**Computed volume per atom, elastic constant C11, bulk modulus and Debye temperature of crystals of space group Pm-3m**

The table below lists the volume per atom, elastic constant C11, bulk modulus and Debye temperature of 8 crystals of space group Pm-3m, all calculated with r2SCAN in VASP.

```
crystal	volume per atom (Å³)	C11 (GPa)	bulk modulus (GPa)	elastic Debye temperature (K)
Ca3PbO	22.86	115	57.9	364.2
NbO	12.50	564	260.0	667.9
TaO	12.47	602	282.7	523.5
Hf3TaC4	12.04	576	277.3	575.5
Zr3TiN4	11.55	557	267.0	719.6
Ta4C3N	11.03	783	343.9	573.5
VO	9.88	612	281.1	837.3
Ti4CN3	9.66	625	288.0	991.8
```

The elastic constant C11 is highest for Ta4C3N and lowest for Ca3PbO, at 783 GPa and 115 GPa respectively. The bulk modulus and the elastic constant C11 go roughly together in this table, in that a higher bulk modulus usually comes with a higher elastic constant C11. This does not hold for TaO and VO. The bulk modulus of TaO is higher (282.7 GPa against 281.1 GPa), but its elastic constant C11 of 602 GPa is lower than the 612 GPa of VO. Taking only the 3 crystals that contain carbon, the mean elastic constant C11 is 661 GPa. For the others it is 490 GPa. The series VO 612 GPa, NbO 564 GPa, TaO 602 GPa changes a single element down a group, but the elastic constant C11 does not move in one direction along it.